Linear thermal expansion coefficient at 300 K, Debye temperature, elastic constant C13 and bulk modulus of crystals that contain magnesium

The table below lists the linear thermal expansion coefficient at 300 K, Debye temperature, elastic constant C13 and bulk modulus of 14 crystals that contain magnesium, as calculated with PET-OMAD-S in UPET.

<table>
<tr><th>crystal</th><th>structure</th><th>linear thermal expansion at 300 K (×10⁻⁶/K)</th><th>elastic Debye temperature (K)</th><th>C13 (GPa)</th><th>bulk modulus (GPa)</th></tr>
<tr><td>MgPb2S3</td><td>P-3m1</td><td>21.44</td><td>282.12</td><td>38.3</td><td>60.07</td></tr>
<tr><td>Mg3Bi2</td><td>P-3m1</td><td>16.10</td><td>182.77</td><td>23.5</td><td>38.77</td></tr>
<tr><td>LuMg</td><td>CsCl type</td><td>14.59</td><td>213.60</td><td>16.3</td><td>47.24</td></tr>
<tr><td>CaMgC2O6</td><td>R-3</td><td>8.58</td><td>594.07</td><td>58.0</td><td>92.98</td></tr>
<tr><td>MgZnBeTe3</td><td>P3m1</td><td>7.62</td><td>223.49</td><td>27.2</td><td>45.40</td></tr>
<tr><td>MgTi3B8</td><td>P6/mmm</td><td>6.81</td><td>1160.95</td><td>72.1</td><td>204.32</td></tr>
<tr><td>MgZnSeS</td><td>P3m1</td><td>6.78</td><td>284.99</td><td>37.7</td><td>57.49</td></tr>
<tr><td>CaMgGe2O6</td><td>R-3</td><td>6.20</td><td>570.69</td><td>34.4</td><td>111.59</td></tr>
<tr><td>Mg2CdS3</td><td>I-4m2</td><td>5.04</td><td>278.16</td><td>51.0</td><td>57.45</td></tr>
<tr><td>MgCd2TeS2</td><td>P3m1</td><td>5.00</td><td>202.37</td><td>34.1</td><td>49.22</td></tr>
<tr><td>MgZnO2</td><td>R3m</td><td>4.72</td><td>467.34</td><td>82.7</td><td>129.10</td></tr>
<tr><td>Mg3TiB8</td><td>P6/mmm</td><td>4.18</td><td>1084.85</td><td>48.6</td><td>174.25</td></tr>
<tr><td>MgZnTe2</td><td>P3m1</td><td>4.17</td><td>193.96</td><td>26.1</td><td>40.92</td></tr>
<tr><td>MgGeP2</td><td>I-42d</td><td>3.99</td><td>375.31</td><td>54.4</td><td>67.19</td></tr>
</table>

MgZnO2 is found to have the highest elastic constant C13 in the table (82.7 GPa), while LuMg has the lowest (16.3 GPa). As a rule, the crystals with the higher elastic constant C13 are also those with the higher bulk modulus. An exception is found in Mg2CdS3 and CaMgGe2O6: Mg2CdS3 has the higher elastic constant C13 of the two (51.0 GPa against 34.4 GPa), yet its bulk modulus is lower than that of CaMgGe2O6 (57.45 GPa against 111.59 GPa). Another deviation is observed for CaMgC2O6 relative to Mg3TiB8. The elastic constant C13 of CaMgC2O6 is higher (58.0 GPa versus 48.6 GPa), whereas the bulk modulus of CaMgC2O6, at 92.98 GPa, is lower than that of Mg3TiB8, at 174.25 GPa.

No statement on whether all of these crystals can be made follows from calculations of this kind, and some of them exist only on paper.